This table covers 11 crystals that contain niobium. Its columns give the maximum atomic spin moments, computed with PBE using GPAW 26.7.0. Keep in mind that the mean atomic mass is not computed. It is fixed by the formula.

```
crystal             max. spin moment of an atom (μB)  mean atomic mass (u)
NbCoMo2O10 (P4mm)                              2.699                    36
NbVCrN3 (P-62c)                                1.424                    40
TiNbCo4 (F-43m)                                0.381                    63
SrNbCrSnO6 (F-43m)                             2.546                    45
Hf3NbFe8 (P3m1)                                1.776                    90
NbFe2 (P6_3/mmc)                               1.387                    68
NbV2WO8 (Pmmm)                                 1.702                    42
Hf2TiNbO8 (P-1)                                0.410                    52
HfTaNbVO8 (Cmm2)                               2.148                    53
TaNb3Co8 (R3m)                                 0.272                    78
TiNbO4 (I4_1md)                                0.295                    34
```

NbCoMo2O10 has the largest maximum atomic spin moment here, 2.699 μB. TaNb3Co8 has the smallest, 0.272 μB. For these crystals, the maximum atomic spin moment and the mean atomic mass show no clear link. Group the crystals. The 3 that contain titanium have a mean maximum atomic spin moment of 0.362 μB. The remaining ones have a mean of 1.744 μB.